## Computed surface energy, mean nearest-neighbour distance, ionisation energy and band gap of films with (110) faces

r2SCAN+rVV10 calculations with the unnamed code were performed for 18 films with (110) faces, and the resulting surface energy, mean nearest-neighbour distance, ionisation energy and band gap are given in the table.

\begin{tabular}{lrrrrrr}
\hline
crystal & crystal structure & film & surface energy (J/m²) & mean nearest-neighbour distance (Å) & ionisation energy (eV) & band gap (eV) \\
\hline
YScInN3(110) & I4mm & 9.4 Å & 1.21 & 2.24 & 3.816 & 1.2 \\
CaF2(110) & fluorite & 20.7 Å & 0.85 & 2.32 & 7.073 & 6.5 \\
SrGeF6(110) & Fm-3m & 8.9 Å & 0.65 & 1.87 & 8.099 & 5.5 \\
TiNiGe(110) & half-Heusler & 11.9 Å & 2.64 & 2.38 & 4.349 & 0.3 \\
LaNiBi(110) & half-Heusler & 4.7 Å & 1.00 & 2.49 & 3.314 & 0.7 \\
Cs3AlF6(110) & Fm-3m & 9.8 Å & 0.42 & 2.15 & 7.014 & 5.7 \\
Pb7SeS6(110) & C2/m & 8.3 Å & 0.52 & 2.71 & 4.869 & 1.4 \\
Ti3Pb2O8(110) & C2/m & 16.0 Å & 0.77 & 1.96 & 5.417 & 2.3 \\
TiO2(110) & rutile & 9.6 Å & 1.17 & 1.88 & 7.721 & 1.8 \\
ScN(110) & zinc blende & 8.6 Å & 1.89 & 2.05 & 3.728 & 1.7 \\
HfO2(110) & P4\_2/mnm & 13.8 Å & 1.37 & 2.01 & 7.674 & 4.2 \\
LuVO4(110) & I4\_1/amd & 5.0 Å & 1.10 & 1.79 & 7.925 & 3.4 \\
AlWO4(110) & C2/m & 9.7 Å & 1.86 & 1.85 & 5.590 & 1.3 \\
PbTe(110) & rock salt & 4.5 Å & 0.33 & 3.03 & 4.878 & 1.4 \\
BeO(110) & P4\_2/mnm & 11.4 Å & 4.24 & 1.55 & 5.245 & 2.2 \\
GaP(110) & zinc blende & 7.8 Å & 1.04 & 2.33 & 5.612 & 1.5 \\
BP(110) & zinc blende & 6.4 Å & 2.29 & 1.91 & 5.992 & 0.9 \\
YTaO4(110) & C2/c & 14.2 Å & 1.45 & 1.96 & 5.529 & 4.5 \\
\hline
\end{tabular}

A larger band gap is generally accompanied by a higher ionisation energy, although the trend is not strict. An exception is provided by ScN(110) and BP(110): ScN(110) has the larger band gap (1.7 eV against 0.9 eV), yet its ionisation energy is lower (3.728 eV against 5.992 eV).